Density of states near the Fermi level and maximum atomic spin moment of films with (111) faces

This table holds density of states near the Fermi level and maximum atomic spin moment for 6 films with (111) faces. The values come from PW91 calculations run in FLEUR. Before these calculations, the structures were relaxed with PBE.

```
crystal	crystal structure	film	DOS within 0.2 eV of the Fermi level (states/eV per atom)	max. spin moment of an atom (μB)
Fe3Pt(111)	–	9 Å, Fe at the surface	1.220	2.9
Mn3Fe3Pt2(111)	–	9 Å, Mn at the surface	1.129	3.5
Fe3Ni3Pt2(111)	–	9 Å, Ni at the surface	0.999	2.9
Co3Cu(111)	Cu3Au type	4.1 Å	0.887	1.8
Co2Ir4P3(111)	–	10 Å, Co at the surface	0.850	1.1
Co(111)	fcc	8.1 Å	0.802	1.8
```

Crystals with a larger maximum atomic spin moment mostly have a higher density of states near the Fermi level as well. Compare Mn3Fe3Pt2(111) with Fe3Pt(111). With 3.5 μB, Mn3Fe3Pt2(111) has a larger maximum atomic spin moment than Fe3Pt(111) (2.9 μB), and still its density of states near the Fermi level of 1.129 states/eV per atom is lower than that of Fe3Pt(111), which is 1.220 states/eV per atom. Fe3Pt(111) tops the table in density of states near the Fermi level with 1.220 states/eV per atom, while Co(111) comes last with 0.802 states/eV per atom.